# Calculated lattice parameter a and formation energy for crystals of space group I4mm that contain germanium

All values in the table come from PBEsol calculations in SIESTA 5.4.2, and they cover the lattice parameter a and formation energy of 11 crystals of space group I4mm that contain germanium.

\begin{tabular}{lrr}
\hline
crystal & a (Å) & formation energy (eV/atom) \\
\hline
NbW3Si7Ge & 4.568 & -0.4389 \\
WSiGe & 3.262 & -0.1837 \\
SrAuGe3 & 4.598 & -0.4690 \\
SrCuGe3 & 4.460 & -0.3979 \\
CsPtGe3 & 4.605 & -0.2473 \\
W3MoSi7Ge & 4.551 & -0.4380 \\
SrAgGe3 & 4.558 & -0.3608 \\
ZrW3Si7Ge & 4.597 & -0.3968 \\
SrPdGe3 & 4.495 & -0.6300 \\
VW3Si7Ge & 4.524 & -0.4293 \\
SrPtGe3 & 4.511 & -0.6830 \\
\hline
\end{tabular}

For these crystals, the formation energy does not follow the lattice parameter a in any obvious way. The largest lattice parameter a belongs to CsPtGe3 (4.605 Å), while WSiGe has the smallest (3.262 Å). One caveat: calculations like these can't show that every crystal here can be made, and some exist only on paper.